### Point defects in crystals that contain niobium and their calculated outward shift of the neighbours and maximum shift of a host atom

For 10 point defects in crystals that contain niobium, the outward shift of the neighbours and maximum shift of a host atom listed in the table are results of calculations carried out with UPET at the PET-OMat-S level.

| crystal | crystal structure | defect | mean outward shift of neighbours (Å) | max. shift of a host atom (Å) |
|---|---|---|---|---|
| Nb3Al | Pm-3n | Al vacancy, cell of 31 atoms | 0.002 | 0.03 |
| Ta2NbN3 | Pmc2_1 | Nb-on-Ta antisite (3-fold site), cell of 24 atoms | 0.030 | 0.03 |
| TaNbC | P3m1 | Ta-on-Nb antisite, cell of 27 atoms | −0.013 | 0.01 |
| Nb3MoN4 | P-6m2 | N vacancy (next to 3 Mo and 3 Nb), cell of 31 atoms | −0.035 | 0.05 |
| NbCo2 | cubic Laves | Nb vacancy, cell of 23 atoms | −0.054 | 0.34 |
| Nb2SnC | P6_3/mmc | C-on-Sn antisite, cell of 32 atoms | −0.029 | 0.12 |
| NbCr2 | cubic Laves | Nb vacancy, cell of 23 atoms | −0.026 | 0.06 |
| NaLiNb2O6 | R3 | Na-on-Li antisite, cell of 40 atoms | 0.079 | 0.13 |
| TaNb3Sb4 | Pmm2 | Nb-on-Ta antisite, cell of 32 atoms | −0.002 | 0.01 |
| Ba2LuNbO6 | Fm-3m | O vacancy, cell of 29 atoms | 0.054 | 0.16 |

Within this table, the outward shift of the neighbours and the maximum shift of a host atom show no clear relation to each other. The 3 crystals that contain tantalum have a mean maximum shift of a host atom of 0.02 Å, compared with 0.13 Å for the remainder.